Band gap and formation energy for a set of crystals that contain cadmium

The table lists the band gap and formation energy of 11 crystals that contain cadmium, calculated with PBE in Quantum ESPRESSO. The column for mean atomic mass is derived from the formula, not from the calculations.

| crystal | band gap (eV) | formation energy (eV/atom) | mean atomic mass (u) |
|---|---|---|---|
| Cd5HgTe4Se2 (P3m1) | 0.00 | −0.44 | 119.2 |
| Zn3Cd4Te6Se (R3m) | 0.44 | −0.46 | 106.5 |
| ZnCdHg8S10 (C222) | 0.00 | −0.27 | 105.2 |
| MgCdTe2 (I-42d) | 1.44 | −0.66 | 98.0 |
| Cd4HgS5 (R3m) | 0.49 | −0.54 | 81.1 |
| Mg2CdAs2 (P-4m2) | 0.00 | −0.36 | 62.2 |
| ZnCdSn2O6 (Cm) | 0.89 | −1.42 | 51.1 |
| CaZnCd2O4 (P3m1) | 0.62 | −1.51 | 49.3 |
| CrCdO2 (Cmmm) | 0.00 | −1.09 | 49.1 |
| Zn2CdO3 (I-4m2) | 0.16 | −1.25 | 48.5 |
| MgZn3Cd2O6 (C222) | 0.55 | −1.45 | 45.1 |

Across the table, the formation energy spans from −1.51 eV/atom for CaZnCd2O4 up to −0.27 eV/atom for ZnCdHg8S10. On the whole, the formation energy and the mean atomic mass rise together, with a higher formation energy mostly matching a higher mean atomic mass.

A departure from this pattern appears for ZnCdHg8S10 and Cd5HgTe4Se2. The formation energy is higher for ZnCdHg8S10 (−0.27 eV/atom) than for Cd5HgTe4Se2 (−0.44 eV/atom), yet the mean atomic mass is lower for ZnCdHg8S10 (105.2 u) than for Cd5HgTe4Se2 (119.2 u). The 5 crystals that contain oxygen have a mean formation energy of −1.34 eV/atom, compared with −0.46 eV/atom for the others.